Crystals that contain cobalt, density, volume per atom and effective hole mass

I ran PBEsol calculations in GPAW 26.7.0 on 10 crystals that contain cobalt to get their density, volume per atom and effective hole mass. The table gives the results.

```
crystal         structure  density (g/cm³)  volume per atom (Å³)  hole mass (mₑ)
CoSbS               P2_13            7.409                15.895           0.494
TiCoBi       half-Heusler            9.965                17.541           0.672
VCoSi        half-Heusler            5.899                12.945           0.686
ZrCoBi       half-Heusler           10.324                19.255           1.170
TaCoSn       half-Heusler           11.641                17.050           1.204
Zr4Co4Sb3As         P-43m            8.163                17.644           1.339
TiCoP        half-Heusler            5.821                13.100           1.378
ZnCo2S4            spinel            4.832                15.292           1.966
NaCoO2               R-3m            5.062                 9.343           4.268
Cs3CoBr5           I4/mcm            4.213                37.541           5.520
```

The largest effective hole mass here belongs to Cs3CoBr5, at 5.520 mₑ. At the other end is CoSbS, with 0.494 mₑ. There is a tendency for the density to be lower in crystals whose effective hole mass is larger, but it does not hold for every pair. TaCoSn does not fit this: its effective hole mass is larger than that of CoSbS (1.204 mₑ against 0.494 mₑ), yet its density is higher (11.641 g/cm³ against 7.409 g/cm³).